## Table: density, mean nearest-neighbour distance and formation energy of crystals that contain cobalt

Here you find 9 crystals that contain cobalt, each with its density, mean nearest-neighbour distance and formation energy. These numbers come from PET-OMat-S calculations run in UPET.

| crystal | structure | density (g/cm³) | mean nearest-neighbour distance (Å) | formation energy (eV/atom) |
|---|---|---|---|---|
| GaCoW2 | Heusler | 14.40 | 2.649 | 0.3829 |
| Mg5Co9Sb7 | P-6 | 6.97 | 2.574 | -0.0372 |
| GaFe2Co | Heusler | 8.36 | 2.493 | -0.0413 |
| In6CoCu2Au3 | P2/m | 9.60 | 2.733 | -0.0526 |
| LiFe3Co3Ge4 | R3m | 7.69 | 2.421 | -0.1795 |
| Ti3Co8Mo | R3m | 8.10 | 2.469 | -0.2135 |
| Al2Co | antifluorite | 4.14 | 2.450 | -0.3012 |
| Co3PdSi8 | C2/m | 5.18 | 2.322 | -0.3991 |
| Co2NiSi6 | Cmcm | 4.95 | 2.314 | -0.4416 |

The highest formation energy in the table belongs to GaCoW2, with 0.3829 eV/atom, and the lowest to Co2NiSi6, with -0.4416 eV/atom. On the whole, a higher formation energy tends to come with a larger mean nearest-neighbour distance. This does not hold for Mg5Co9Sb7 and In6CoCu2Au3. The formation energy of Mg5Co9Sb7 is higher (-0.0372 eV/atom against -0.0526 eV/atom), but its mean nearest-neighbour distance of 2.574 Å is smaller than the 2.733 Å of In6CoCu2Au3.